Summary of computed density and volume per atom for crystals of three elements

The table lists the density and volume per atom of 9 crystals of three elements, calculated with PBE in Quantum ESPRESSO.

| crystal | density (g/cm³) | volume per atom (Å³) |
|---|---|---|
| TaCo2Ag (P4/mmm) | 12.37 | 13.7 |
| NbPbO3 (cubic perovskite) | 8.48 | 13.6 |
| InCuO2 (I-42d) | 6.09 | 14.3 |
| Ni3IrSi8 (P4/mmm) | 5.89 | 13.9 |
| V5P4Br4 (Cm) | 4.73 | 18.9 |
| MgZn2O3 (Ama2) | 3.74 | 15.0 |
| CaBeS4 (P2_1/c) | 2.62 | 18.7 |
| ZnSO4 (F-43m) | 2.19 | 20.4 |
| TiSiO4 (P4_122) | 1.86 | 20.8 |

Crystals with a larger volume per atom generally had a lower density, although the trend was not strict. For TaCo2Ag and NbPbO3, the relation was reversed: TaCo2Ag had the larger volume per atom (13.7 Å³, compared with 13.6 Å³), yet its density (12.37 g/cm³) was higher than that of NbPbO3 (8.48 g/cm³).

Because density is mean atomic mass over volume per atom, the heavier atoms of TaCo2Ag (102 u on average, against 70 u for NbPbO3) make it denser than NbPbO3 despite its larger volume per atom. The volume per atom was largest for TiSiO4 (20.8 Å³) and smallest for NbPbO3 (13.6 Å³).